How films that contain hafnium compare in mean nearest-neighbour distance and minimum direct gap

The table below lists the mean nearest-neighbour distance and minimum direct gap of 11 films that contain hafnium, all calculated with PBEsol in Quantum ESPRESSO.

| crystal | crystal structure | film | mean nearest-neighbour distance (Å) | minimum direct gap (eV) |
|---|---|---|---|---|
| HfSnS4(010) | Pc | 18.9 Å | 2.508 | 0.54 |
| Hf3Se2O4(001) | – | 8 Å, Se at the surface | 2.155 | 1.23 |
| HfSnO4(100) | Cmmm | 16.9 Å | 2.033 | 1.50 |
| Li2HfO3(010) | C2/c | 4.5 Å | 2.025 | 2.20 |
| ZrHfO4(010) | Pc | 15.7 Å | 2.023 | 3.78 |
| HfO2(010) | Pca2_1 | 5.0 Å | 1.996 | 3.70 |
| HfNbNO3(100) | P2_1 | 9.9 Å | 1.979 | 2.57 |
| Hf3W2O10(001) | – | 8 Å, W at the surface | 1.930 | 0.35 |
| HfTiO4(100) | I-4m2 | 7.8 Å | 1.899 | 3.35 |
| Hf3Ge2O10(001) | – | 8 Å, Ge at the surface | 1.889 | 2.57 |
| HfSiO4(110) | F-43m | 5.8 Å | 1.671 | 0.95 |

HfSnS4(010) has the largest mean nearest-neighbour distance in the table, 2.508 Å, while HfSiO4(110) has the smallest, 1.671 Å. Knowing the mean nearest-neighbour distance of a crystal here tells us little about its minimum direct gap. The mean nearest-neighbour distance barely separates Hf3W2O10(001) (1.930 Å) from HfTiO4(100) (1.899 Å). The minimum direct gap does, with 0.35 eV against 3.35 eV.